We start with a table of 7 crystals that contain lead. Its columns show the band gap and effective electron mass, each calculated with GPAW at the PBEsol level. The crystal structures used here had already been relaxed with LDA, which is a different method.

```
crystal            band gap (eV)  electron mass (mₑ)
La2SnPbO6 (R3)               2.6                1.71
SiPbF6 (R-3)                 5.6                0.85
SrHfTiPbO6 (I-4)             2.5                0.78
SrTi2PbO6 (Fm-3m)            1.9                0.58
Zr2SnPbO6 (Pmm2)             1.5                0.35
TiPbO4 (Cmmm)                0.9                0.29
Pb3TeSeS (P3m1)              0.3                0.12
```

Of the crystals in the table, SiPbF6 has the largest band gap, at 5.6 eV, and Pb3TeSeS has the smallest, at 0.3 eV. There is a tendency here: the larger the band gap, the larger the effective electron mass. It does not hold for every pair. Compared with La2SnPbO6, SiPbF6 has the larger band gap (5.6 eV against 2.6 eV), yet its effective electron mass of 0.85 mₑ is smaller than the 1.71 mₑ of La2SnPbO6.